Mean nearest-neighbour distance, bulk modulus and Debye temperature of crystals of space group Pm-3m

The table lists the mean nearest-neighbour distance, bulk modulus and Debye temperature of 12 crystals of space group Pm-3m, calculated with PBE in GPAW.

```
crystal	mean nearest-neighbour distance (Å)	bulk modulus (GPa)	elastic Debye temperature (K)
BaSr3S4	3.09	46.8	302.3
Pb4Se3S	3.08	47.1	200.3
CaPb3Se4	3.08	47.5	212.5
ScPb3Se4	3.03	51.2	191.5
Mg8SiSn3	2.85	43.8	333.9
Mg8Si3Sn	2.79	50.8	458.8
Sc3AlGe	2.72	60.7	395.6
Sc3GaGe	2.72	57.8	356.3
Li4Br3Cl	2.71	27.8	283.0
Na4BrF3	2.61	30.8	337.6
Sc3SnB	2.52	83.9	481.8
LuTi3H8	1.96	124.3	437.3
```

The calculated mean nearest-neighbour distance was largest for BaSr3S4 (3.09 Å) and smallest for LuTi3H8 (1.96 Å). A higher Debye temperature generally went together with a smaller mean nearest-neighbour distance. Mg8Si3Sn was an exception when compared with Na4BrF3. Its Debye temperature was higher, 458.8 K against 337.6 K, and yet its mean nearest-neighbour distance was larger, 2.79 Å against 2.61 Å. BaSr3S4 also departed from the tendency when compared with ScPb3Se4. Its Debye temperature was higher (302.3 K against 191.5 K), but its mean nearest-neighbour distance was larger (3.09 Å against 3.03 Å).